## Table of ionisation energy, minimum direct gap and electron affinity for films that contain germanium

This table collects calculated ionisation energy, minimum direct gap and electron affinity for 9 films that contain germanium. The method throughout is LDA, and the program is CP2K 2026.2.

<table>
<tr><th>crystal</th><th>crystal structure</th><th>film</th><th>ionisation energy (eV)</th><th>minimum direct gap (eV)</th><th>electron affinity (eV)</th></tr>
<tr><td>CdGeAs2(110)</td><td>I-42d</td><td>12.6 Å</td><td>5.03</td><td>0.76</td><td>4.419</td></tr>
<tr><td>Ge2TeS(010)</td><td>Cm</td><td>8.0 Å</td><td>5.01</td><td>0.78</td><td>4.236</td></tr>
<tr><td>GeTe(11-20)</td><td>–</td><td>8 Å, Ge at the surface</td><td>5.10</td><td>0.85</td><td>4.306</td></tr>
<tr><td>Ge3N4(0001)</td><td>P6_3/m</td><td>7.7 Å</td><td>6.07</td><td>0.96</td><td>5.108</td></tr>
<tr><td>Sc2GeS4(100)</td><td>I-4m2</td><td>7.8 Å</td><td>4.78</td><td>0.98</td><td>4.303</td></tr>
<tr><td>SiGe5(100)</td><td>I-4m2</td><td>6.0 Å, H-capped</td><td>4.30</td><td>1.49</td><td>2.813</td></tr>
<tr><td>Si2Ge(11-20)</td><td>P3m1</td><td>5.9 Å, H-capped</td><td>4.62</td><td>1.50</td><td>3.126</td></tr>
<tr><td>Si3Ge(100)</td><td>Pmn2_1</td><td>3.9 Å, H-capped</td><td>4.97</td><td>2.12</td><td>2.851</td></tr>
<tr><td>GeO2(101)</td><td>–</td><td>7 Å, O at the surface</td><td>7.46</td><td>2.55</td><td>4.913</td></tr>
</table>

Broadly, the ionisation energy follows the electron affinity: a larger electron affinity mostly goes with a higher ionisation energy. One exception is CdGeAs2(110). Its electron affinity is larger than that of GeTe(11-20) (4.419 eV against 4.306 eV), yet its ionisation energy is lower (5.03 eV against 5.10 eV). Of the crystals listed, 3 contain silicon. Their mean electron affinity is 2.930 eV, while that of the others is 4.547 eV. The electron affinity ranges from 2.813 eV for SiGe5(100) to 5.108 eV for Ge3N4(0001).